### Calculated band gap and ionisation energy for films with (11-20) faces

The table below lists the band gap and ionisation energy of 6 films with (11-20) faces, all of which I calculated with BLYP in SIESTA. The structures used here had been relaxed beforehand with r2SCAN, not with the method of the calculations themselves.

| crystal | crystal structure | film | band gap (eV) | ionisation energy (eV) |
|---|---|---|---|---|
| NaCrS2(11-20) | R-3m | 7.1 Å | 0.17 | 3.8 |
| SnPb4Te3S2(11-20) | R-3m | 8.8 Å | 1.06 | 4.2 |
| AlGa2In2Sb5(11-20) | R3m | 4.5 Å | 1.19 | 4.5 |
| Si6GeC(11-20) | R3m | 3.7 Å | 0.57 | 4.5 |
| NaYS2(11-20) | R-3m | 8.0 Å | 2.39 | 4.5 |
| GaAlAs2(11-20) | R3m | 4.0 Å | 1.94 | 5.1 |

No crystal here exceeds the band gap of NaYS2(11-20), which is 2.39 eV, and none falls below that of NaCrS2(11-20), which is 0.17 eV. A higher ionisation energy mostly goes with a larger band gap in this table. The tendency does not hold for Si6GeC(11-20) and SnPb4Te3S2(11-20): with 4.5 eV the ionisation energy of Si6GeC(11-20) is higher than the 4.2 eV of SnPb4Te3S2(11-20), while the band gap of Si6GeC(11-20), 0.57 eV, is smaller than that of SnPb4Te3S2(11-20), 1.06 eV.